### Crystals that contain indium, Debye temperature and longitudinal speed of sound

Table of Debye temperature and longitudinal speed of sound, calculated with MACE-MPA-0 in MACE, covering 11 crystals that contain indium. The column of mean atomic mass was worked out from the formulae, not calculated.

```
crystal,elastic Debye temperature (K),mean atomic mass (u),longitudinal speed of sound (km/s)
InBSbAs (Pmm2),173.47,80.58,3.51
AlIn3SbAsP2 (Cm),255.70,78.76,4.48
Sc2AlInO6 (R3),613.47,32.77,7.71
In6As5P (Cm),222.18,91.21,4.03
GaInO3 (C2/m),426.99,46.51,5.72
Al4InAs2P3 (Imm2),390.88,46.55,6.30
AlGaInN3 (Imm2),539.62,42.26,6.86
Ga3InP4 (P-43m),366.46,55.99,5.63
AlGaInAs3 (Cm),267.74,72.72,4.53
TaInSeS (Pmc2_1),197.00,101.70,3.21
Al2In6SbAs7 (Amm2),230.37,86.82,4.09
```

The highest Debye temperature in the table is that of Sc2AlInO6 (613.47 K), the lowest that of InBSbAs (173.47 K). Where the longitudinal speed of sound is higher, the Debye temperature tends to be higher as well. Against the trend, InBSbAs has a Debye temperature of 173.47 K, lower than the 197.00 K of TaInSeS, even though its longitudinal speed of sound of 3.51 km/s is higher than the 3.21 km/s of TaInSeS.